Crystals that contain boron: volume per atom and minimum optical phonon frequency

The table lists volume per atom and minimum optical phonon frequency for 7 crystals that contain boron, calculated at the LDA level with SIESTA. Mean atomic masses are taken from the formulas rather than computed.

| crystal | structure | mean atomic mass (u) | volume per atom (Å³) | min. optical phonon at Γ (cm⁻¹) |
|---|---|---|---|---|
| AlBP2 | R3m | 25 | 15.6 | 131.09 |
| MnB2 | P6/mmm | 26 | 7.2 | 397.89 |
| BSbN2 | P-6m2 | 40 | 11.8 | -431.34 |
| InBPN | R3m | 43 | 13.6 | 142.59 |
| BAs | P6_3/mmc | 43 | 17.6 | 21.84 |
| GaBSbN | P-6m2 | 54 | 18.9 | -229.45 |
| AlBSb2 | R3m | 70 | 23.2 | 58.50 |

Volume per atom and mean atomic mass tend to increase together across the table. AlBP2 and BSbN2 run against this trend. The volume per atom of AlBP2 is larger (15.6 Å³ against 11.8 Å³), but its mean atomic mass is lower (25 u against 40 u). The 3 crystals that contain antimony have a mean volume per atom of 18.0 Å³, against 13.5 Å³ for the rest. Imaginary phonon frequencies appear in the table with a negative sign. Their presence indicates that this form of the structure is not stable.